The maximum shift of a host atom and maximum gap near the Fermi level given here for 9 hafnium vacancies are results of PBE calculations run in VASP 6.6.1.

| crystal | crystal structure | defect | max. shift of a host atom (Å) | max. gap near the Fermi level (eV) |
|---|---|---|---|---|
| HfO2 | P4_2/mnm | Hf vacancy, cell of 23 atoms | 0.48 | 3.741 |
| Sr2ZrHfO6 | P4/mbm | Hf vacancy, cell of 39 atoms | 0.22 | 3.597 |
| ZrHf3O8 | I-42m | Hf vacancy (site 1 of 2), cell of 23 atoms | 1.30 | 3.237 |
| Sr2HfTiO6 | I4/m | Hf vacancy, cell of 39 atoms | 0.21 | 2.619 |
| HfTiO4 | Pmma | Hf vacancy, cell of 23 atoms | 1.51 | 2.508 |
| KLiHfN2 | P-4m2 | Hf vacancy, cell of 29 atoms | 0.85 | 1.734 |
| Hf3N4 | I-43d | Hf vacancy, cell of 27 atoms | 0.56 | 1.317 |
| HfTeSe | – | Hf vacancy, sheet, cell of 35 atoms | 0.41 | 0.541 |
| HfSiC2 | R3m | Hf vacancy, cell of 27 atoms | 0.22 | 0.332 |

- Of all entries, the Hf vacancy in HfO2 has the largest maximum gap near the Fermi level (3.741 eV) and the Hf vacancy in HfSiC2 the smallest maximum gap near the Fermi level (0.332 eV).
- In this set, the maximum shift of a host atom does not follow the maximum gap near the Fermi level in any clear way.
- The 5 crystals that contain oxygen have a mean maximum gap near the Fermi level of 3.140 eV. The others have a mean maximum gap near the Fermi level of 0.981 eV.